The values in the table are the maximum shift of a host atom and defect formation energy of 12 nickel interstitials, each calculated with PET-OMat-S in UPET.

```
crystal     crystal structure                             defect  max. shift of a host atom (Å)  defect formation energy (eV)
Ti6Ni16Ge7              Fm-3m  Ni interstitial, cell of 30 atoms                           0.51                          -0.3
Co3NiSi8               I4/mmm  Ni interstitial, cell of 25 atoms                           0.13                          -0.2
NiPdGe2                Pmn2_1  Ni interstitial, cell of 33 atoms                           0.29                           0.1
VNiSi            half-Heusler  Ni interstitial, cell of 25 atoms                           0.09                           0.2
CoNiSi4                  R-3m  Ni interstitial, cell of 25 atoms                           0.09                           0.3
CoNi2Si6                 Immm  Ni interstitial, cell of 37 atoms                           0.12                           0.4
Ni2PtIrSi4                 Pm  Ni interstitial, cell of 33 atoms                           0.23                           0.4
HfNiGe           half-Heusler  Ni interstitial, cell of 25 atoms                           0.08                           0.7
NiMoP2               P6_3/mmc  Ni interstitial, cell of 33 atoms                           0.30                           0.8
Ni23B6                  Fm-3m  Ni interstitial, cell of 30 atoms                           0.14                           1.6
Cs2Ni3Se4                Fmmm  Ni interstitial, cell of 37 atoms                           1.14                           1.7
Ni                        fcc  Ni interstitial, cell of 28 atoms                           0.33                           5.7
```

In this table, the defect formation energy and the maximum shift of a host atom showed no clear relation to each other. No crystal in the table exceeded the defect formation energy of the Ni interstitial in Ni, which came to 5.7 eV, and none fell below the -0.3 eV of the Ni interstitial in Ti6Ni16Ge7. The energies given were for neutral defects, measured against the pure elements as the source and sink of atoms.